## Calculated density and Debye temperature of crystals of space group I-4m2

For 9 crystals of space group I-4m2, the density and Debye temperature were calculated with PET-OMat-S, using UPET. The results are given in the table below.

| crystal | density (g/cm³) | elastic Debye temperature (K) |
|---|---|---|
| Cd3SeS2 | 4.9 | 206.1 |
| Ga5In3Sb8 | 5.3 | 212.3 |
| SrAlGa3 | 4.9 | 224.8 |
| In5As2P3 | 4.9 | 266.4 |
| Zn2CdSeS2 | 4.6 | 276.2 |
| CeFeCoP2 | 7.0 | 378.6 |
| GdErV2O8 | 5.5 | 407.1 |
| YSc2InN4 | 5.7 | 626.9 |
| Al5In2N7 | 4.6 | 653.3 |

Within this table, the Debye temperature and the density appear to be unrelated.